Calculated maximum atomic spin moment and gap between filled and empty levels of point defects in crystals that contain nitrogen

Each of the 8 point defects in crystals that contain nitrogen in the table was calculated with PBE+D3(BJ) in CP2K, and the rows give the resulting maximum atomic spin moment and gap between filled and empty levels. Lattice and atomic positions were taken from an earlier relaxation carried out with r2SCAN.

```
crystal    crystal structure                                     defect  max. spin moment of an atom (μB)  gap between filled and empty levels (eV)
H4NF                  P6_3mc  H vacancy (site 1 of 2), cell of 35 atoms                               0.9                                     2.252
SiGeN2O                 P2_1                                     25% As                               0.9                                     0.891
Al2GaInN4                I-4               Ga vacancy, cell of 39 atoms                               0.7                                     0.289
AlBN2                 Pmc2_1                 Pb-doped, cell of 32 atoms                               0.3                                     0.225
Si5GeN8                  I-4                                     20% In                               0.2                                     0.000
MgGeN2                  R-3m                 Ag-doped, cell of 28 atoms                               0.2                                     0.000
AlN              zinc blende                 Ge-doped, cell of 32 atoms                               0.5                                     0.000
Al3P2N                  P3m1                 Ge-doped, cell of 24 atoms                               0.4                                     0.000
```

In most pairs of crystals, the one with the larger maximum atomic spin moment also has the larger gap between filled and empty levels. Compare Ge-doped AlN with Pb-doped AlBN2: although Ge-doped AlN has the larger maximum atomic spin moment, 0.5 μB as opposed to 0.3 μB, its gap between filled and empty levels (0.000 eV) is smaller than that of Pb-doped AlBN2 (0.225 eV).